### Calculated formation energy and lattice parameter c for crystals of space group P-62m that contain germanium

The table lists formation energy and lattice parameter c for 6 crystals of space group P-62m that contain germanium, calculated at the r2SCAN level with the unnamed code. The mean atomic mass needs no calculation of the crystal and is derived from the formula alone.

<table>
<tr><th>crystal</th><th>formation energy (eV/atom)</th><th>c (Å)</th><th>mean atomic mass (u)</th></tr>
<tr><td>Zr6GeBi2</td><td>-0.596</td><td>3.99</td><td>115.3</td></tr>
<tr><td>TiTaGe</td><td>-0.527</td><td>3.59</td><td>100.5</td></tr>
<tr><td>Ti3W3SiGe2</td><td>-0.416</td><td>3.27</td><td>96.5</td></tr>
<tr><td>TiNbGe</td><td>-0.629</td><td>3.60</td><td>71.1</td></tr>
<tr><td>TiNiGe</td><td>-0.673</td><td>3.69</td><td>59.7</td></tr>
<tr><td>TiVGe</td><td>-0.398</td><td>3.36</td><td>57.1</td></tr>
</table>

The formation energies span -0.673 eV/atom (TiNiGe) to -0.398 eV/atom (TiVGe). As a rule, though not strictly, the formation energy falls as the lattice parameter c rises in this table. Compare Zr6GeBi2 with TiNbGe: the lattice parameter c is 3.99 Å against 3.60 Å, while the formation energy is -0.596 eV/atom against -0.629 eV/atom, so the formation energy of Zr6GeBi2 is higher despite its larger lattice parameter c. The series TiVGe -0.398 eV/atom, TiNbGe -0.629 eV/atom, TiTaGe -0.527 eV/atom replaces one element by the next in its group, but the formation energy shows no steady direction.